# Effective electron mass, band gap and mean nearest-neighbour distance of crystals that contain germanium, calculated

We calculated effective electron mass, band gap and mean nearest-neighbour distance for 11 crystals that contain germanium. The runs used r2SCAN in VASP. Results are in the table.

```json
[
  {"crystal": "HfGeO4", "structure": "P4/nbm", "electron mass (mₑ)": 1.03, "band gap (eV)": 4.613, "mean nearest-neighbour distance (Å)": 1.8535},
  {"crystal": "CsGeBr2Cl", "structure": "Cm", "electron mass (mₑ)": 0.25, "band gap (eV)": 1.623, "mean nearest-neighbour distance (Å)": 2.7435},
  {"crystal": "K2GeSnI6", "structure": "Pm", "electron mass (mₑ)": 0.36, "band gap (eV)": 2.230, "mean nearest-neighbour distance (Å)": 2.9769},
  {"crystal": "Zn4Si3GeN8", "structure": "P-4", "electron mass (mₑ)": 0.30, "band gap (eV)": 3.387, "mean nearest-neighbour distance (Å)": 1.8275},
  {"crystal": "SiGe2SnO8", "structure": "Pmm2", "electron mass (mₑ)": 0.28, "band gap (eV)": 2.630, "mean nearest-neighbour distance (Å)": 1.8461},
  {"crystal": "MgZn3Si2Ge2N8", "structure": "P1", "electron mass (mₑ)": 0.28, "band gap (eV)": 3.329, "mean nearest-neighbour distance (Å)": 1.8432},
  {"crystal": "Si5GeN8", "structure": "Pm", "electron mass (mₑ)": 0.45, "band gap (eV)": 4.673, "mean nearest-neighbour distance (Å)": 1.7364},
  {"crystal": "Ge5SnN8", "structure": "R-3m", "electron mass (mₑ)": 0.19, "band gap (eV)": 1.765, "mean nearest-neighbour distance (Å)": 1.9434},
  {"crystal": "GeO2", "structure": "Pccn", "electron mass (mₑ)": 0.40, "band gap (eV)": 3.936, "mean nearest-neighbour distance (Å)": 1.7274},
  {"crystal": "Y2Ge2O7", "structure": "C2/c", "electron mass (mₑ)": 0.45, "band gap (eV)": 4.649, "mean nearest-neighbour distance (Å)": 1.8406},
  {"crystal": "ZrSiGeO6", "structure": "P2", "electron mass (mₑ)": 0.69, "band gap (eV)": 5.155, "mean nearest-neighbour distance (Å)": 1.6929}
]
```

Crystals with a larger effective electron mass mostly have a larger band gap as well. Compare HfGeO4 and Si5GeN8. Effective electron mass: 1.03 mₑ and 0.45 mₑ. Band gap: 4.613 eV and 4.673 eV. So HfGeO4 has the larger effective electron mass but the smaller band gap. Grouped by whether they contain tin: mean band gap is 2.208 eV for the 3 that do and 3.921 eV for those that do not. The band gap of ZrSiGeO6 is the largest in the set (5.155 eV). The band gap of CsGeBr2Cl is the smallest (1.623 eV).